### Calculated band gaps for crystals that contain hydrogen

For 7 crystals that contain hydrogen, we calculated the band gaps with LDA, using the unnamed code, and collect the results here. The mean atomic mass is not a calculated result but follows from the formula.

| crystal | mean atomic mass (u) | band gap (eV) |
|---|---|---|
| BeH2 (Ibam) | 4 | 4.70 |
| LiH (zinc blende) | 4 | 4.06 |
| NaH (zinc blende) | 12 | 3.33 |
| LiH (CsCl type) | 4 | 0.34 |
| RbCaH3 (R-3m) | 26 | 0.00 |
| ZrH2 (I4/mmm) | 31 | 0.00 |
| TlH (CsCl type) | 103 | 0.00 |

Across the table, mean atomic mass and band gap mostly move in opposite directions, a higher mean atomic mass usually meaning a smaller band gap. Despite a mean atomic mass of 12 u, higher than the 4 u of LiH (CsCl type), NaH has a band gap of 3.33 eV, which is larger than the 0.34 eV of LiH (CsCl type).